The table lists the minimum direct gap and effective electron mass of 12 crystals of space group Pm, calculated with PBE in CP2K. The calculations used structures relaxed beforehand with PBEsol. The mean atomic mass column followed directly from each formula and was not calculated. Some of the crystals here exist only on paper, and the calculations did not indicate which of them can be made.

| crystal | minimum direct gap (eV) | mean atomic mass (u) | electron mass (mₑ) |
|---|---|---|---|
| MgZn3Se4 | 1.508 | 67 | 0.116 |
| BaCaHf2O6 | 3.918 | 63 | 0.556 |
| AlGaSbP | 0.524 | 62 | 0.155 |
| Zn8Cd2TeSeS8 | 0.634 | 61 | 0.145 |
| BaCaZr2O6 | 3.480 | 46 | 0.564 |
| BaSnC2S2N2Cl2 | 2.779 | 44 | 0.875 |
| Ge5SnN8 | 1.700 | 42 | 0.227 |
| BaCaTi2O6 | 2.314 | 37 | 0.678 |
| Ge2SiN4 | 3.047 | 33 | 0.354 |
| Si2GeSnO8 | 2.168 | 31 | 0.315 |
| AlGa2BN4 | 2.569 | 29 | 0.351 |
| Al3GaO6 | 2.930 | 25 | 0.474 |

Crystals with a larger minimum direct gap mostly had a larger effective electron mass as well. Ge2SiN4 and BaCaTi2O6 went against this tendency. Ge2SiN4 had the larger minimum direct gap (3.047 eV against 2.314 eV), yet its effective electron mass (0.354 mₑ) was smaller than that of BaCaTi2O6 (0.678 mₑ). The comparison of BaCaHf2O6 with BaSnC2S2N2Cl2 also went against the tendency: with the larger minimum direct gap of the two (3.918 eV against 2.779 eV), BaCaHf2O6 still had the smaller effective electron mass (0.556 mₑ against 0.875 mₑ). Down one group of the periodic table, the minimum direct gap rose steadily: BaCaTi2O6 2.314 eV, BaCaZr2O6 3.480 eV, BaCaHf2O6 3.918 eV.